## Density and volume per atom in a set of crystals of space group R3m

The table below lists the density and volume per atom of 20 crystals of space group R3m, as calculated with PBEsol in Quantum ESPRESSO 7.5. Unlike the other columns, the mean atomic mass is not calculated but taken from the formula.

| crystal | density (g/cm³) | mean atomic mass (u) | volume per atom (Å³) |
|---|---|---|---|
| Ga2In2SbAs3 | 5.519 | 89 | 26.911 |
| Cs2SiI3Cl3 | 3.965 | 87 | 36.346 |
| CoPdRu2Si8 | 5.699 | 49 | 14.378 |
| Zn2TeSe | 5.578 | 84 | 25.104 |
| AlInSbAs | 4.938 | 85 | 28.456 |
| Zn3Cd2Te4Se | 5.743 | 101 | 29.214 |
| AlCdSbSe | 4.966 | 85 | 28.436 |
| TaCu3Te3Se | 7.100 | 104 | 24.363 |
| Si7Sn | 3.033 | 39 | 21.576 |
| Ti3Co7Mo3 | 8.801 | 65 | 12.249 |
| Al5B2N7 | 3.279 | 18 | 9.210 |
| Sr3VPO8 | 4.562 | 36 | 13.238 |
| VCoNiSi3 | 5.434 | 42 | 12.876 |
| Si3Ge3Sn2 | 4.589 | 67 | 24.408 |
| Cr3Fe2O8 | 4.868 | 30 | 10.383 |
| LiNbO3 | 3.990 | 30 | 12.307 |
| Ga3In2N5 | 6.500 | 51 | 13.000 |
| SnPb4TeSe4 | 8.015 | 139 | 28.820 |
| Al3GaAs3P | 3.805 | 51 | 22.170 |
| NaTiBrN | 4.327 | 41 | 15.807 |

The volume per atom is largest for Cs2SiI3Cl3, at 36.346 Å³, and smallest for Al5B2N7, at 9.210 Å³. A tendency can be seen in the table: a higher mean atomic mass mostly comes with a larger volume per atom. Not every pair follows this pattern. For Ti3Co7Mo3 the mean atomic mass is 65 u and for Si7Sn it is 39 u, so Ti3Co7Mo3 has the higher mean atomic mass, yet the volume per atom of Ti3Co7Mo3, 12.249 Å³, is smaller than the 21.576 Å³ of Si7Sn. A mean volume per atom of 11.976 Å³ is found for the 3 crystals that contain oxygen, compared with 21.960 Å³ for the rest.